# Calculated volume per atom and density for crystals that contain cobalt

For this table we calculated the volume per atom and density of 12 crystals that contain cobalt, using PET-OMAD-S as implemented in UPET. Mean atomic masses are taken from the formulas and are not part of the calculated output.

| crystal | mean atomic mass (u) | volume per atom (Å³) | density (g/cm³) |
|---|---|---|---|
| TaCo2 (P6_3/mmc) | 100 | 12.18 | 13.58 |
| Co3Ru3WMo (P-6m2) | 95 | 12.61 | 12.51 |
| Al3CoIr2 (P-3m1) | 87 | 12.77 | 11.37 |
| CoPdSbAs (Pmm2) | 91 | 16.75 | 8.97 |
| Al4Co2CuPt (P1) | 61 | 12.72 | 7.90 |
| CoNi2AuSi4 (Pm) | 61 | 12.80 | 7.88 |
| CoIr2RuSi8 (P2/m) | 64 | 14.42 | 7.38 |
| Al8Co3Ni4Rh (P4/mmm) | 46 | 11.74 | 6.45 |
| Al2CoNi (P4/mmm) | 43 | 11.50 | 6.19 |
| Al3CoNi2 (P4/mmm) | 43 | 11.58 | 6.15 |
| Co3RuSi8 (R-3m) | 42 | 13.04 | 5.33 |
| CoNi2Si6 (I4/mmm) | 38 | 12.77 | 4.98 |

- As a rule of thumb for this set, the higher the density, the higher the mean atomic mass, with some exceptions.
- One exception is Al4Co2CuPt. Its density is higher than that of CoIr2RuSi8 (7.90 g/cm³ against 7.38 g/cm³), yet its mean atomic mass is lower (61 u against 64 u).
- For CoIr2RuSi8, the volume per atom is 14.42 Å³, compared with 12.72 Å³ for Al4Co2CuPt. This extra room more than makes up for the heavier atoms, so CoIr2RuSi8 ends up the less dense crystal.
- If you sort by density, TaCo2 comes out on top with 13.58 g/cm³, while CoNi2Si6 sits at the bottom with 4.98 g/cm³.